Results for crystals of space group C2: formation energy and maximum atomic spin moment

Below are calculated values of the formation energy and maximum atomic spin moment for 8 crystals of space group C2. The method is PBEsol, and the program is Quantum ESPRESSO.

| crystal | formation energy (eV/atom) | max. spin moment of an atom (μB) |
|---|---|---|
| RbLiMn3O6 | -1.698 | 3.094 |
| Li7Mn4RhO12 | -1.866 | 3.084 |
| Li7Mn4IrO12 | -1.835 | 3.068 |
| Li7Mn4CoO12 | -1.908 | 3.056 |
| CsLiMn3O6 | -1.695 | 2.931 |
| CoNi3Pd2 | 0.083 | 2.012 |
| Fe3Ni3C2 | 0.045 | 1.879 |
| Co4Rh3Ru5 | 0.079 | 1.355 |

At the top of the range in maximum atomic spin moment stands RbLiMn3O6, with 3.094 μB. At the bottom stands Co4Rh3Ru5, with 1.355 μB. The formation energy and the maximum atomic spin moment tend to move in opposite directions. Where the formation energy is higher, the maximum atomic spin moment is mostly smaller. RbLiMn3O6 and Li7Mn4CoO12 go against this tendency. The formation energy of RbLiMn3O6 is higher, -1.698 eV/atom against -1.908 eV/atom. Yet its maximum atomic spin moment is larger, 3.094 μB against 3.056 μB. Consider Li7Mn4CoO12 3.056 μB, Li7Mn4RhO12 3.084 μB, Li7Mn4IrO12 3.068 μB. Only one element changes, going down its group. The maximum atomic spin moment shows no steady trend. Among the crystals, 5 contain oxygen. Their mean maximum atomic spin moment is 3.047 μB, against 1.749 μB for the rest.